The table below lists the density of states near the Fermi level and distance to the site's neighbours of 8 point defects in crystals that contain osmium, as I calculated them with PBEsol in VASP 6.6.1.

```
crystal    crystal structure                      defect  DOS within 0.4 eV of the Fermi level (states/eV per atom)  mean distance to neighbours (Å)
YOs2                P6_3/mmc                      25% Hf                                                       0.92                            3.106
TiOsP                  P-62m                    11.1% Nb                                                       0.60                            2.891
ZrOs               CsCl type                      25% Co                                                       0.45                            2.799
FeOsSb3As                 Pm                     16.7% P                                                       0.44                            2.635
ZrOsP                  P-62m                    16.7% Ta                                                       0.43                            2.947
Li2NbOsO6                R-3  Sb-doped, cell of 40 atoms                                                       0.40                            2.009
TiOs               CsCl type  Au-doped, cell of 32 atoms                                                       0.35                            2.704
OsB2                    Pmmn                     12.5% C                                                       0.26                            1.752
```

Where the distance to the site's neighbours is larger, the density of states near the Fermi level tends to be higher too. One deviation concerns ZrOsP with 16.7% Ta and ZrOs with 25% Co: with 2.947 Å against 2.799 Å, ZrOsP with 16.7% Ta has the larger distance to the site's neighbours, yet its density of states near the Fermi level, 0.43 states/eV per atom, is lower than the 0.45 states/eV per atom of ZrOs with 25% Co. Of the crystals listed, YOs2 with 25% Hf has the largest distance to the site's neighbours (3.106 Å) and OsB2 with 12.5% C the smallest distance to the site's neighbours (1.752 Å).